Here we gather the calculated mean nearest-neighbour distance and lattice parameter c of 8 crystals of space group Amm2 that contain selenium. Every value was obtained with MACE-MPA-0+D3(BJ) using MACE 0.3.16.

| crystal | mean nearest-neighbour distance (Å) | c (Å) |
|---|---|---|
| Mg3ZnSeS3 | 2.40 | 11.3166 |
| Zn3HgSe2S2 | 2.40 | 11.4420 |
| MgZn3SeS3 | 2.35 | 11.0352 |
| Zn4SeS3 | 2.35 | 10.9267 |
| MgCd3Se4 | 2.61 | 12.1618 |
| Zn2Cd2Te2SeS | 2.52 | 12.2922 |
| Li4TeSeO8 | 1.82 | 8.7692 |
| Mg2Zn2SeS3 | 2.39 | 11.1970 |

The two ends of the table in mean nearest-neighbour distance are MgCd3Se4, with 2.61 Å, and Li4TeSeO8, with 1.82 Å, the former having the largest mean nearest-neighbour distance and the latter the smallest mean nearest-neighbour distance. If we order the crystals by lattice parameter c, we see that those with a larger lattice parameter c mostly also have a larger mean nearest-neighbour distance, though not in every case. A counterexample is provided by Zn2Cd2Te2SeS, whose lattice parameter c of 12.2922 Å is larger than the 12.1618 Å of MgCd3Se4, while its mean nearest-neighbour distance (2.52 Å) is nevertheless smaller than the 2.61 Å of MgCd3Se4. A calculation of this sort does not establish that a crystal can be made, and some of the crystals considered here exist only on paper.